This table gives calculated values, not measured ones: the band gap, ionisation energy and electron affinity of 10 films that contain aluminium, obtained with PBEsol in VASP.

```
crystal          crystal structure                    film  band gap (eV)  ionisation energy (eV)  electron affinity (eV)
Sc3AlIn2N6(100)               C2/m                   9.5 Å          0.464                     4.1                   3.625
Al2PN(11-20)                   R3m                  10.3 Å          0.739                     4.9                   4.147
Al4GaAs5(100)                  I-4                   9.0 Å          0.532                     4.9                   4.390
GaAlN2(001)                      –  8 Å, Al at the surface          2.242                     5.0                   2.708
AlGa2SbAs2(010)               Imm2                   4.1 Å          1.045                     5.0                   3.930
AlGaInP3(110)               C222_1                  15.9 Å          0.705                     5.1                   4.423
ScAlP2(11-20)                 P3m1                   4.0 Å          1.722                     5.3                   3.622
ZnAlPS(11-20)                  R3m                   9.6 Å          1.677                     5.9                   4.178
AlBiO3(11-20)                  R3c                  10.7 Å          2.164                     6.0                   3.803
Al2O3(0001)                   R-3c                  10.8 Å          4.848                     6.6                   1.722
```

Ranking the crystals by electron affinity and by band gap gives broadly opposite orders, with a larger electron affinity usually meaning a smaller band gap. ZnAlPS(11-20) departs from this tendency: its electron affinity is larger than that of Sc3AlIn2N6(100) (4.178 eV against 3.625 eV), yet its band gap is larger (1.677 eV against 0.464 eV). Averaged over the 4 crystals that contain phosphorus, the electron affinity is 4.093 eV, compared with 3.363 eV for the rest. Al2O3(0001) marks the lower end of the electron affinity values with 1.722 eV, and AlGaInP3(110) the upper end with 4.423 eV.